**Results for crystals that contain hafnium: effective electron mass and minimum direct gap**

Calculated with MS2 in VASP, the effective electron mass and minimum direct gap of 7 crystals that contain hafnium are collected in the table below. Before these calculations, all structures were relaxed with PBE. Mean atomic masses in the table follow from the formulas and are not results of the calculations.

```
crystal     structure  mean atomic mass (u)  electron mass (mₑ)  minimum direct gap (eV)
Hf2SiGeO8         I-4                 48.81                 1.3                    4.868
HfGeO4           Cmmm                 52.52                 0.3                    1.754
ZrHf3O8         P-4m2                 62.89                 1.0                    4.623
BaSrHf2O6        Imm2                 67.79                 0.6                    4.048
HfTiPb2O6        Pmm2                 73.68                 0.3                    2.618
HfPbO3           I4/m                 86.74                 0.4                    2.466
Cs4HfSnI12       R-3m                130.65                 0.5                    0.975
```

Crystals with a larger minimum direct gap mostly have a larger effective electron mass as well. HfTiPb2O6 and Cs4HfSnI12 go against this tendency. The minimum direct gap of HfTiPb2O6 is larger (2.618 eV against 0.975 eV), but its effective electron mass is smaller (0.3 mₑ against 0.5 mₑ). Minimum direct gap ranges from 0.975 eV for Cs4HfSnI12 to 4.868 eV for Hf2SiGeO8.

Whether every crystal listed here can actually be made is not settled by these calculations. Some are known only on paper.